### Minimum direct gap, ionisation energy and electron affinity of films that contain gallium

This table covers 10 films that contain gallium. For each crystal it gives the minimum direct gap, ionisation energy and electron affinity. The values come from calculations with PBE, run in CP2K 2026.2. Before these calculations, the structures were relaxed with another method. That method was LDA.

| crystal | crystal structure | film | minimum direct gap (eV) | ionisation energy (eV) | electron affinity (eV) |
|---|---|---|---|---|---|
| RbGaF4(100) | I-4m2 | 7.4 Å | 5.248 | 8.64 | 3.406 |
| LiGaO2(11-20) | R-3m | 7.2 Å | 2.646 | 5.75 | 3.193 |
| AgGaS2(110) | I-42d | 5.9 Å | 1.757 | 5.91 | 4.174 |
| Ga2InAs3(100) | Imm2 | 8.1 Å | 1.135 | 4.90 | 3.883 |
| GaSb(110) | zinc blende | 8.6 Å | 1.086 | 4.42 | 3.845 |
| GaInSb2(11-20) | P3m1 | 6.6 Å | 0.956 | 4.88 | 4.397 |
| Ga2GeTe(11-20) | R3m | 8.3 Å | 0.820 | 4.58 | 4.022 |
| GaInAsN(11-20) | R3m | 5.6 Å | 0.658 | 4.94 | 4.627 |
| Ga2AsP(11-20) | R3m | 5.8 Å | 0.506 | 5.19 | 4.968 |
| Ga3SbP2(11-20) | P3m1 | 6.0 Å | 0.255 | 5.13 | 4.902 |

The largest minimum direct gap belongs to RbGaF4(100). The smallest minimum direct gap belongs to Ga3SbP2(11-20). Crystals with a larger minimum direct gap mostly have a smaller electron affinity. Compare AgGaS2(110) with GaSb(110). The minimum direct gap is larger for AgGaS2(110) (1.757 eV against 1.086 eV). The electron affinity is larger for AgGaS2(110) (4.174 eV against 3.845 eV). This runs against the tendency.